Computed maximum atomic spin moment and maximum gap near the Fermi level of gallium vacancies

We report the maximum atomic spin moment and maximum gap near the Fermi level of 6 gallium vacancies. All values were obtained from r2SCAN calculations performed with GPAW 26.7.0.

```
crystal    crystal structure                                      defect  max. spin moment of an atom (μB)  max. gap near the Fermi level (eV)
GaAlAs2                   Cm  Ga vacancy (site 2 of 3), cell of 35 atoms                              0.16                                1.10
AlGa2As3              Cmc2_1                Ga vacancy, cell of 35 atoms                              0.17                                1.25
Ga2Se3                    Cc  Ga vacancy (site 2 of 2), cell of 29 atoms                              0.17                                1.24
AlGaAg2S4                I-4                Ga vacancy, cell of 31 atoms                              0.22                                1.84
NaGaSe2               I4/mcm                Ga vacancy, cell of 31 atoms                              0.29                                1.61
CsGaS2                  C2/c                Ga vacancy, cell of 31 atoms                              0.30                                2.17
```

- Of all entries, the Ga vacancy in CsGaS2 shows the largest maximum gap near the Fermi level, 2.17 eV, whereas the maximum gap near the Fermi level of the Ga vacancy in GaAlAs2, 1.10 eV, is the smallest.
- With some exceptions, the crystals with a larger maximum atomic spin moment also show a larger maximum gap near the Fermi level.
- A counterexample is given by the Ga vacancy in NaGaSe2 and the Ga vacancy in AlGaAg2S4. With a maximum atomic spin moment of 0.29 μB, the Ga vacancy in NaGaSe2 exceeds the Ga vacancy in AlGaAg2S4 (0.22 μB) in this respect, but its maximum gap near the Fermi level, 1.61 eV, is smaller than the 1.84 eV found for the Ga vacancy in AlGaAg2S4.